# Band gap, effective hole mass and effective electron mass of crystals of three elements

For 9 crystals of three elements, the table gives the band gap, effective hole mass and effective electron mass that r2SCAN+rVV10 calculations in the unnamed code yield.

| crystal | structure | band gap (eV) | hole mass (mₑ) | electron mass (mₑ) |
|---|---|---|---|---|
| MgCd4Te5 | R3m | 1.4 | 0.3 | 0.111 |
| Cd4HgS5 | Imm2 | 1.1 | 0.3 | 0.123 |
| AlGa5N6 | R3 | 2.8 | 0.5 | 0.211 |
| W2Te3Se | P-6m2 | 0.3 | 0.6 | 0.427 |
| TiNiGe | half-Heusler | 0.8 | 0.8 | 0.929 |
| TiPtS4 | C2/m | 0.4 | 0.8 | 0.441 |
| Ga2BrN | P-6m2 | 0.7 | 1.3 | 0.850 |
| Al3B4N7 | Cm | 3.4 | 1.3 | 0.464 |
| LaTaO4 | P2/c | 4.4 | 1.9 | 1.579 |

Of all entries, LaTaO4 has the largest band gap, at 4.4 eV, and W2Te3Se the smallest band gap, at 0.3 eV. The effective hole mass does not follow the band gap in any clear way here.